Using the unnamed code with PBEsol, we obtained the defect formation energy and gap between filled and empty levels of 18 point defects in crystals that contain tin, listed in the table below.

| crystal | crystal structure | defect | defect formation energy (eV) | gap between filled and empty levels (eV) |
|---|---|---|---|---|
| Sn2TeS3 | R-3m | Te vacancy, cell of 23 atoms | 0.7 | 0.13 |
| Na4SnO4 | P-1 | Cu interstitial, cell of 37 atoms | 2.4 | 0.00 |
| Cd2SnO4 | Pbam | Sn interstitial, cell of 29 atoms | 4.9 | 0.00 |
| Si12Ge3Sn | Cm | Ge-on-Si antisite (site 5 of 12), cell of 32 atoms | 0.0 | 0.15 |
| Si2Ge3Sn | P3m1 | H interstitial, cell of 49 atoms | 0.8 | 0.00 |
| Ge7Sn | Pmn2_1 | Ge-on-Sn antisite, cell of 32 atoms | 0.3 | 0.00 |
| Zr2AuIrSn2 | R3m | Sn vacancy (10-fold site), cell of 23 atoms | 4.6 | 0.00 |
| GeSnBi4Te4Se4 | – | Se vacancy (site 1 of 4), sheet, cell of 27 atoms | 1.7 | 0.16 |
| HfSn3SeS7 | R3m | Sn interstitial, cell of 25 atoms | -0.6 | 0.00 |
| SiGeSnN4 | Pm | Ge-on-Sn antisite (site 1 of 2), cell of 28 atoms | -1.5 | 1.69 |
| Sn3N4 | P31c | N vacancy (site 3 of 4), cell of 27 atoms | 1.2 | 0.00 |
| Si4SnC5 | Cm | F interstitial, cell of 31 atoms | 1.2 | 0.00 |
| Ba2GaSnP | P2_1/m | Ga vacancy, cell of 29 atoms | 1.0 | 0.00 |
| SiGe2Sn | P-4m2 | Ge-on-Sn antisite, cell of 32 atoms | -0.1 | 0.00 |
| Ba2TiSnO6 | Amm2 | Sn-on-Ti antisite, cell of 40 atoms | 4.6 | 2.35 |
| Ge15Sn | P3m1 | Sn interstitial, cell of 49 atoms | 2.2 | 0.00 |
| Sn3Pb3Se5S | P3m1 | Sn-on-Se antisite (site 2 of 5), cell of 36 atoms | 2.2 | 0.00 |
| SnO2 | Pbca | Sn interstitial, cell of 49 atoms | 4.3 | 0.40 |

Of all entries, the Sn interstitial in Cd2SnO4 has the highest defect formation energy, 4.9 eV, and the Ge-on-Sn antisite in SiGeSnN4 the lowest, -1.5 eV. Across the table, the defect formation energy and the gap between filled and empty levels vary without a clear connection. The 4 crystals that contain oxygen have a mean defect formation energy of 4.0 eV, the others one of 1.0 eV.